Calculations with PET-OMat-S in UPET were carried out for 15 crystals of space group Immm, and the resulting mean nearest-neighbour distance, density and formation energy are collected in the table. The mean atomic mass in the table is not a result of the calculations but follows directly from the formula.

| crystal | mean nearest-neighbour distance (Å) | mean atomic mass (u) | density (g/cm³) | formation energy (eV/atom) |
|---|---|---|---|---|
| Co2Ni3Si10 | 2.311 | 38.32 | 4.89 | −0.42 |
| Co4NiSi10 | 2.309 | 38.35 | 4.96 | −0.44 |
| Ni4PtSi10 | 2.363 | 47.38 | 5.64 | −0.36 |
| V3CN2 | 2.032 | 32.14 | 6.01 | −0.86 |
| Y3Ga8 | 2.656 | 74.95 | 6.10 | −0.53 |
| Co2MoB4 | 1.937 | 36.72 | 7.41 | −0.40 |
| In3Ni | 2.737 | 100.79 | 7.67 | −0.03 |
| VCo2 | 2.494 | 56.27 | 8.23 | −0.07 |
| HgPb2Te3 | 3.167 | 166.30 | 8.30 | −0.25 |
| Al2Os | 2.578 | 81.40 | 8.61 | −0.25 |
| Hf3Ti4N7 | 2.157 | 58.93 | 9.22 | −1.78 |
| TaW3Si8 | 2.638 | 79.76 | 9.50 | −0.34 |
| NiRu3 | 2.464 | 90.48 | 11.33 | 0.32 |
| AgAu2 | 2.921 | 167.27 | 15.53 | −0.06 |
| Pt2Ru | 2.722 | 163.74 | 18.20 | 0.02 |

Formation energy and mean atomic mass follow each other loosely: the crystals with a higher formation energy are mostly those with a higher mean atomic mass. An exception is found for Co2MoB4 and Hf3Ti4N7: Co2MoB4 has the higher formation energy of the two (−0.40 eV/atom against −1.78 eV/atom), yet its mean atomic mass is lower (36.72 u against 58.93 u). Likewise, for Ni4PtSi10 and Y3Ga8 the formation energy is higher for Ni4PtSi10 (−0.36 eV/atom against −0.53 eV/atom), while the mean atomic mass of Ni4PtSi10 is lower (47.38 u against 74.95 u). The lowest formation energy is obtained for Hf3Ti4N7 (−1.78 eV/atom) and the highest formation energy for NiRu3 (0.32 eV/atom).